The table lists density of states near the Fermi level, density and bulk modulus for 14 elemental crystals. All values were calculated with LDA in SIESTA. With LDA, calculated volumes usually come out slightly small, so the densities are slightly high.

| crystal | structure | DOS within 0.2 eV of the Fermi level (states/eV per atom) | density (g/cm³) | bulk modulus (GPa) |
|---|---|---|---|---|
| As | Cmce | 0.09 | 5.7 | 40 |
| Mg | R-3m | 0.38 | 1.9 | 42 |
| Al | hcp | 0.40 | 2.8 | 77 |
| Si | Pm-3m | 0.42 | 3.0 | 102 |
| In | fcc | 0.45 | 7.7 | 51 |
| In | hcp | 0.45 | 7.7 | 49 |
| Sb | Pm-3m | 0.48 | 7.0 | 66 |
| Se | Pm-3m | 0.49 | 5.9 | 81 |
| Bi | Pm-3m | 0.53 | 10.5 | 58 |
| Te | C2/m | 0.54 | 6.7 | 61 |
| Re | fcc | 0.84 | 21.5 | 409 |
| Fe | bcc | 0.95 | 8.8 | 260 |
| Nb | Fd-3m | 0.98 | 8.6 | 189 |
| Tc | fcc | 1.07 | 11.7 | 348 |

On the whole, density of states near the Fermi level follows bulk modulus: where the bulk modulus is higher, the density of states near the Fermi level tends to be higher. Si and Bi go against this: Si has the higher bulk modulus of the two (102 GPa against 58 GPa), yet its density of states near the Fermi level is lower, 0.42 states/eV per atom against 0.53 states/eV per atom. Likewise, Al has a higher bulk modulus than In (fcc), 77 GPa compared with 51 GPa, while its density of states near the Fermi level is lower, with 0.40 states/eV per atom for Al and 0.45 states/eV per atom for In (fcc).